Calculations with r2SCAN in VASP have given us the volume per atom, formation energy and density of 8 crystals of four elements, which are set out in the table below. The mean atomic mass in the table is not a result of the calculations but follows directly from the formula.

```
crystal      structure  volume per atom (Å³)  formation energy (eV/atom)  density (g/cm³)  mean atomic mass (u)
GaIn3Tl4C6          Pm                17.782                       1.174              8.7                    93
BaCu2AsP          P4mm                23.812                      -0.432              5.2                    74
Li8Ag4Bi3Sb      P-43m                19.110                      -0.436              6.7                    77
RbZn2AsSe        I-4m2                28.453                      -0.550              4.3                    74
Zr2TiMoSi4          Pm                15.995                      -0.692              5.7                    55
Nb2MoCN2          P3m1                10.768                      -0.723              8.3                    54
Hf3Nb2SiN6       P-3m1                10.752                      -1.275             10.7                    69
ZrHf2NbO8         C2/m                12.398                      -3.531              7.5                    56
```

The volume per atom ranges from 10.752 Å³ for Hf3Nb2SiN6 up to 28.453 Å³ for RbZn2AsSe. The table suggests that a higher density goes, more often than not, with a smaller volume per atom. The comparison between GaIn3Tl4C6 and ZrHf2NbO8 runs the other way. Although the density of GaIn3Tl4C6 is higher, at 8.7 g/cm³ against 7.5 g/cm³, its volume per atom is larger, at 17.782 Å³ against 12.398 Å³. The comparison between GaIn3Tl4C6 and ZrHf2NbO8 is decided by atomic mass. The atoms of GaIn3Tl4C6 occupy more volume, but with a mean mass of 93 u against 56 u they are heavy enough that GaIn3Tl4C6 ends up the denser crystal, since density is the mean atomic mass divided by the volume per atom. If we group together the 3 crystals that contain niobium, their mean volume per atom comes to 11.306 Å³, while the other crystals average 21.030 Å³.